### Point defects in crystals that contain nitrogen: distance to the site's neighbours and change in volume per atom

The following values of distance to the site's neighbours and change in volume per atom were calculated for 9 point defects in crystals that contain nitrogen with MACE-MPA-0, using MACE.

| crystal | crystal structure | defect | mean distance to neighbours (Å) | change in volume (%) |
|---|---|---|---|---|
| BN | zinc blende | Pb-doped, cell of 54 atoms | 1.9388 | 5.2 |
| GaInAsN | R3m | O-doped, cell of 28 atoms | 1.9503 | 1.0 |
| CrMoN2 | P3m1 | 25% C | 2.0459 | −1.1 |
| W2MoN3 | P-6m2 | C-doped, cell of 24 atoms | 2.1517 | 0.4 |
| GaAlN2 | P-4m2 | P-doped, cell of 32 atoms | 2.2227 | 4.5 |
| Ti7C3N4 | R3m | 4.76% Zr | 2.2335 | 1.6 |
| Hf3TiN4 | C2/m | Mo-doped, +1.5% biaxial strain in the (010) plane, cell of 32 atoms | 2.2988 | −0.5 |
| ZrHfNbN3 | Imm2 | O-doped, cell of 30 atoms | 2.4202 | 1.0 |
| Ta3Mo3N4 | P4mm | 12.5% P | 2.5311 | 8.9 |

In these data, the distance to the site's neighbours gives no clear indication of the change in volume per atom. The change in volume per atom ranges from −1.1 % for CrMoN2 with 25% C to 8.9 % for Ta3Mo3N4 with 12.5% P. The distance to the site's neighbours of Pb-doped BN (1.9388 Å) is close to that of O-doped GaInAsN (1.9503 Å), whereas the change in volume per atom differs markedly, at 5.2 % and 1.0 %.